A data brief on crystals with the wurtzite structure: mean nearest-neighbour distance, lattice parameter c and band gap

This brief collects calculated values of mean nearest-neighbour distance, lattice parameter c and band gap for 10 crystals with the wurtzite structure. All calculations were done with AM05 in VASP 6.6.1.

| crystal | mean nearest-neighbour distance (Å) | c (Å) | band gap (eV) |
|---|---|---|---|
| GaSb | 2.6489 | 7.11 | 0.000 |
| InP | 2.5469 | 6.82 | 0.700 |
| CdS | 2.5327 | 6.74 | 1.188 |
| MgS | 2.4517 | 6.44 | 3.431 |
| CdO | 2.1976 | 5.72 | 0.000 |
| InN | 2.1581 | 5.72 | 0.000 |
| MgO | 1.9782 | 5.05 | 3.485 |
| ZnO | 1.9765 | 5.23 | 0.796 |
| MnN | 1.8356 | 5.18 | 0.000 |
| BN | 1.5592 | 4.20 | 4.965 |

The largest mean nearest-neighbour distance in the table belongs to GaSb, at 2.6489 Å, and the smallest to BN, at 1.5592 Å. As a rule, the lattice parameter c is larger where the mean nearest-neighbour distance is larger, though the trend is not strict. The trend does not hold for MgO and ZnO. Although MgO has a larger mean nearest-neighbour distance (1.9782 Å versus 1.9765 Å), its lattice parameter c is smaller, at 5.05 Å compared with 5.23 Å.